**Calculated elastic constant C12, c-axis lattice thermal conductivity at 300 K, Young's modulus and elastic constant C11 of crystals that contain arsenic**

The table lists the elastic constant C12, c-axis lattice thermal conductivity at 300 K, Young's modulus and elastic constant C11 of 10 crystals that contain arsenic, calculated with PBEsol in VASP 6.6.1.

```
crystal      structure  C12 (GPa)  c-axis lattice thermal conductivity at 300 K (W/(m K))  Young's modulus (GPa)  C11 (GPa)
B3SbAsP           P3m1       55.7                                                      86                 266.37      292.4
AlBAsN             R3m       72.8                                                      89                 252.75      338.0
CaBe2As2         P-3m1       32.4                                                      15                 119.52      162.6
Al3AsP2           P3m1       53.0                                                      33                 111.04      148.5
GaIn2AsP2        I-4m2       28.9                                                      13                  88.13      119.9
Ga3InSb2As2       P3m1       38.8                                                      14                  77.52       99.0
In2AsP           I-42d       47.9                                                      35                  75.40       86.0
Sr2AsBr           R-3m       18.7                                                       1                  46.51       62.3
AlAsO4             I-4      -11.5                                                       5                  41.32       55.0
InAsS4             I-4        4.5                                                       2                  26.40       30.0
```

On the whole, the elastic constant C12 increases with the c-axis lattice thermal conductivity at 300 K, though the trend admits exceptions. AlAsO4 has a higher c-axis lattice thermal conductivity at 300 K than Sr2AsBr (5 W/(m K) against 1 W/(m K)), yet its elastic constant C12 is lower, at -11.5 GPa against 18.7 GPa. The c-axis lattice thermal conductivity at 300 K ranges from 1 W/(m K) for Sr2AsBr to 89 W/(m K) for AlBAsN.